Calculations with MACE at the MACE-MPA-0 level furnish the Poisson's ratio and elastic constant C12 of the 15 crystals of space group I4/mmm collected in the following table.

```
crystal      Poisson's ratio  C12 (GPa)
Hf2VN3                  0.31        182
Co2Ni3Si10              0.35        117
Sr4As2O                 0.25         24
AlPd8                   0.36         88
Sr4Bi2O                 0.24         21
Zr3Hf2N5                0.29        217
V7Co                    0.38        185
HfCo2Pt2                0.42        214
Ti2AlCu                 0.31         85
Sr4Sb2O                 0.23         20
KMn2As2                 0.22         23
Ca4ZnO5                 0.23         54
Fe2Co6NiSi3             0.36         97
HfZn3                   0.29         87
Ta3Cu4                  0.37        128
```

There is a general tendency for the Poisson's ratio to be higher in those crystals whose elastic constant C12 is higher. Compare Zr3Hf2N5 with AlPd8. With 217 GPa against 88 GPa, Zr3Hf2N5 has a higher elastic constant C12, yet its Poisson's ratio of 0.29 is lower than the 0.36 of AlPd8. Likewise, Hf2VN3 has a higher elastic constant C12 than Fe2Co6NiSi3 (182 GPa and 97 GPa respectively), but the Poisson's ratio of Hf2VN3, at 0.31, is lower than that of Fe2Co6NiSi3, at 0.36. For the other crystals the mean Poisson's ratio is 0.28, while for the 4 that contain cobalt it is 0.38. A similar elastic constant C12 does not guarantee a similar Poisson's ratio: Zr3Hf2N5 (217 GPa) and HfCo2Pt2 (214 GPa) have Poisson's ratios of 0.29 and 0.42 respectively.